# Crystals that contain indium: calculated volume per atom and formation energy

The table below lists the volume per atom and formation energy of 14 crystals that contain indium, all of which were calculated with LDA in GPAW 26.7.0.

```json
[
  {"crystal": "GaInSb2", "structure": "P3m1", "volume per atom (Å³)": 30.33, "formation energy (eV/atom)": -0.0877},
  {"crystal": "GaIn2Sb3", "structure": "Imm2", "volume per atom (Å³)": 31.21, "formation energy (eV/atom)": -0.1033},
  {"crystal": "Ga2InSb3", "structure": "I-4m2", "volume per atom (Å³)": 29.52, "formation energy (eV/atom)": -0.1103},
  {"crystal": "In3SbAs2", "structure": "I-4m2", "volume per atom (Å³)": 29.21, "formation energy (eV/atom)": -0.1540},
  {"crystal": "Ga2In2SbP3", "structure": "Amm2", "volume per atom (Å³)": 24.16, "formation energy (eV/atom)": -0.1938},
  {"crystal": "In2AsP", "structure": "P-4m2", "volume per atom (Å³)": 25.85, "formation energy (eV/atom)": -0.2153},
  {"crystal": "In3As2P", "structure": "Imm2", "volume per atom (Å³)": 26.36, "formation energy (eV/atom)": -0.2160},
  {"crystal": "In2AsP", "structure": "I-42d", "volume per atom (Å³)": 25.84, "formation energy (eV/atom)": -0.2193},
  {"crystal": "AlGa2InAs4", "structure": "P3m1", "volume per atom (Å³)": 23.54, "formation energy (eV/atom)": -0.2971},
  {"crystal": "ScInAg2", "structure": "Heusler", "volume per atom (Å³)": 17.90, "formation energy (eV/atom)": -0.4007},
  {"crystal": "Al3InP4", "structure": "I-42m", "volume per atom (Å³)": 21.08, "formation energy (eV/atom)": -0.5146},
  {"crystal": "AlGaIn2S6", "structure": "P-6m2", "volume per atom (Å³)": 20.24, "formation energy (eV/atom)": -0.7361},
  {"crystal": "InAlN2", "structure": "P3m1", "volume per atom (Å³)": 12.55, "formation energy (eV/atom)": -0.8305},
  {"crystal": "YScAlInN4", "structure": "Pmm2", "volume per atom (Å³)": 11.47, "formation energy (eV/atom)": -1.2994}
]
```

The calculated volume per atom reaches its largest value for GaIn2Sb3, namely 31.21 Å³, and its smallest for YScAlInN4, namely 11.47 Å³. Crystals with a higher formation energy tend to have a larger volume per atom as well, although the trend is not strict. One pair that departs from this trend is Ga2In2SbP3 and In3As2P. Although the formation energy of Ga2In2SbP3 is higher (-0.1938 eV/atom compared with -0.2160 eV/atom), its volume per atom of 24.16 Å³ is smaller than the 26.36 Å³ found for In3As2P.

LDA usually gives volumes slightly smaller than measured, and so densities slightly too high.